Table of mean nearest-neighbour distance and density for crystals that contain silicon

This table reports calculated mean nearest-neighbour distance and density for 9 crystals that contain silicon. The calculations were made with SevenNet-0 in SevenNet 0.13.0. The mean atomic mass follows directly from the formula and does not depend on the calculations.

| crystal | structure | mean nearest-neighbour distance (Å) | mean atomic mass (u) | density (g/cm³) |
|---|---|---|---|---|
| MgSiP2 | I-42d | 2.3395 | 28.58 | 2.24 |
| Si3Ge | P3m1 | 2.3869 | 39.22 | 3.06 |
| K2La2Si3CO12 | Pm | 1.7200 | 32.21 | 3.33 |
| Si3Ge3Sn4 | R3m | 2.5586 | 77.70 | 4.74 |
| SiGe7 | P3m1 | 2.4595 | 67.06 | 4.80 |
| SiGe3C4 | P-43m | 1.9433 | 36.75 | 5.19 |
| SiSn7 | P3m1 | 2.7730 | 107.38 | 5.22 |
| TiSiGe | C2/c | 2.6030 | 49.53 | 5.42 |
| SiSn2C | R3m | 2.1195 | 69.38 | 5.50 |

The table shows a general trend of larger mean nearest-neighbour distances in crystals with higher mean atomic masses. Compared with MgSiP2, SiGe3C4 has a higher mean atomic mass, 36.75 u against 28.58 u. Its mean nearest-neighbour distance, however, is smaller: 1.9433 Å for SiGe3C4 and 2.3395 Å for MgSiP2.

SiSn2C and Si3Ge also depart from the tendency. Although the mean atomic mass of SiSn2C is higher, at 69.38 u compared with 39.22 u for Si3Ge, its mean nearest-neighbour distance (2.1195 Å) is smaller than that of Si3Ge (2.3869 Å). Among these crystals, the mean nearest-neighbour distance reaches its maximum of 2.7730 Å for SiSn7 and its minimum of 1.7200 Å for K2La2Si3CO12.